For 12 crystals that contain silicon, the minimum direct gaps were computed with HSEsol in VASP 6.6.1, and the results appear in the table. The calculations started from structures that had already been relaxed with PBE. The mean atomic mass in the table was not a result of the calculations. It followed directly from the chemical formula.

| crystal | mean atomic mass (u) | minimum direct gap (eV) |
|---|---|---|
| SiC (wurtzite) | 20.05 | 4.96 |
| SiO2 (P6_222) | 20.03 | 7.37 |
| Si2GeC3 (P6_3mc) | 27.47 | 4.19 |
| Si2CO6 (C222) | 18.24 | 7.85 |
| SiO2 (P4_12_12) | 20.03 | 7.29 |
| ZrSi3O8 (C222) | 25.29 | 6.30 |
| ZrSiO4 (P2) | 30.55 | 6.47 |
| K2BaSi4 (Ima2) | 46.84 | 1.84 |
| SiGe5N8 (Pm) | 35.95 | 3.61 |
| Si3SnO8 (C2/m) | 27.58 | 4.90 |
| TiSiO4 (F-43m) | 23.32 | 5.89 |
| SiO2 (rutile) | 20.03 | 7.15 |

Among these crystals, Si2CO6 had the largest minimum direct gap, at 7.85 eV, and K2BaSi4 the smallest, at 1.84 eV. Where the minimum direct gap was larger, the mean atomic mass was usually lower.

One exception was ZrSiO4 compared with SiC. Its minimum direct gap was larger, at 6.47 eV versus 4.96 eV, but its mean atomic mass, at 30.55 u, was higher than the 20.05 u of SiC. For the 8 crystals that contain oxygen, the average minimum direct gap was 6.65 eV. The remaining crystals averaged 3.65 eV.